The table below lists 7 point defects in crystals that contain oxygen with their maximum gap near the Fermi level and maximum atomic spin moment, all calculated with HLE17 in VASP. For the structures, we relied on a prior relaxation with r2SCAN.

```
crystal   crystal structure                      defect  max. gap near the Fermi level (eV)  max. spin moment of an atom (μB)
Zn2GaNO2             Cmc2_1  Pb-doped, cell of 36 atoms                                0.91                             0.211
YCuO2                  R-3m  Cd-doped, cell of 28 atoms                                1.50                             0.234
CdSiSnO5               C2/c  In-doped, cell of 32 atoms                                2.08                             0.259
Ta2O5                  Pmmn                    12.5% Pt                                0.76                             0.294
Cu2O                  Pn-3m  Sb-doped, cell of 24 atoms                                0.23                             0.473
BiVO4              I4_1/amd   W-doped, cell of 36 atoms                                2.42                             0.517
V2O5                   Pmmn  As-doped, cell of 28 atoms                                0.76                             1.313
```

Comparing the maximum atomic spin moment with the maximum gap near the Fermi level across the table shows no clear pattern. For the maximum atomic spin moment, the range runs from 0.211 μB for Pb-doped Zn2GaNO2 up to 1.313 μB for As-doped V2O5.